The table lists effective hole mass and band gap for 7 crystals of space group Cm, calculated with r2SCAN in VASP 6.6.1. The geometries come from an earlier relaxation with PBEsol. Mean atomic mass comes from the formula, not from the calculations.

```
crystal        mean atomic mass (u)  hole mass (mₑ)  band gap (eV)
CsKSe3                        81.78           1.551          0.904
Sc3GaInN5                     38.94           0.528          1.455
NbVWO8                        41.43           2.146          1.626
Al3Ga2InAs3P3                 54.41           0.249          1.755
YScGaN3                       40.93           0.510          2.170
Si3SnC4                       31.38           0.660          2.329
Y2Al3BN6                      29.47           1.368          2.485
```

Band gap ranges from 0.904 eV for CsKSe3 to 2.485 eV for Y2Al3BN6. As band gap rises, mean atomic mass mostly falls. Compare Al3Ga2InAs3P3 with Sc3GaInN5. With 1.755 eV, Al3Ga2InAs3P3 has the larger band gap (against 1.455 eV), yet its mean atomic mass of 54.41 u is higher than the 38.94 u of Sc3GaInN5.